Here we report the bulk modulus and volume per atom for 9 crystals of space group Pmmm, all calculated with PET-MAD-S 1.6 using UPET 0.3.1.

```
crystal,bulk modulus (GPa),volume per atom (Å³)
CdSiB4,147.2,10.168
TiTa5C6,253.1,10.947
VMoSi2,178.7,13.376
Ti2AlCu,115.8,14.867
HfVSi2,137.1,15.137
Ag3Pt,110.1,16.763
Sn2INF4,62.8,22.772
AlIn3Sb3As,56.0,25.681
CdHg2SnTe4,47.8,29.253
```

As a rule, though not without exceptions, the bulk modulus is lower where the volume per atom is larger. Compare TiTa5C6 with CdSiB4: TiTa5C6 has a larger volume per atom (10.947 Å³ against 10.168 Å³), and still its bulk modulus is higher (253.1 GPa against 147.2 GPa). Averaged over the 3 crystals that contain silicon, the volume per atom comes to 12.894 Å³. The other crystals give a mean of 20.047 Å³. These results describe crystals that may or may not be made in practice, and some of them exist only on paper.